# Crystals of space group Pbam: density and mean nearest-neighbour distance

This table holds calculated density and mean nearest-neighbour distance for 8 crystals of space group Pbam. The method was PET-OMat-S+D3(BJ), run in UPET. The mean atomic mass is not a calculated result. It follows directly from the formula.

| crystal | mean atomic mass (u) | density (g/cm³) | mean nearest-neighbour distance (Å) |
|---|---|---|---|
| Nb2Pd3Se8 | 87.4 | 6.7 | 2.4813 |
| Sr2HfO4 | 59.7 | 6.7 | 2.2095 |
| Al4Bi2O9 | 44.7 | 6.2 | 1.8625 |
| K4PbI6 | 102.3 | 4.2 | 3.3570 |
| K5AuI2O2 | 67.8 | 4.1 | 2.6638 |
| K4SnI6 | 94.2 | 3.9 | 3.3335 |
| BeBrCl | 41.5 | 2.8 | 2.0810 |
| SiP2 | 30.0 | 2.6 | 2.2487 |

The mean nearest-neighbour distance ranges from 1.8625 Å for Al4Bi2O9 to 3.3570 Å for K4PbI6. Crystals with a larger mean nearest-neighbour distance tend to have a higher mean atomic mass as well. The rule is not strict. Compare SiP2 and Al4Bi2O9. SiP2 has the larger mean nearest-neighbour distance, 2.2487 Å against 1.8625 Å. But its mean atomic mass, 30.0 u, is lower than the 44.7 u of Al4Bi2O9. Sr2HfO4 and SiP2 have almost the same mean nearest-neighbour distance: 2.2095 Å and 2.2487 Å. Their mean atomic mass differs clearly, 59.7 u against 30.0 u.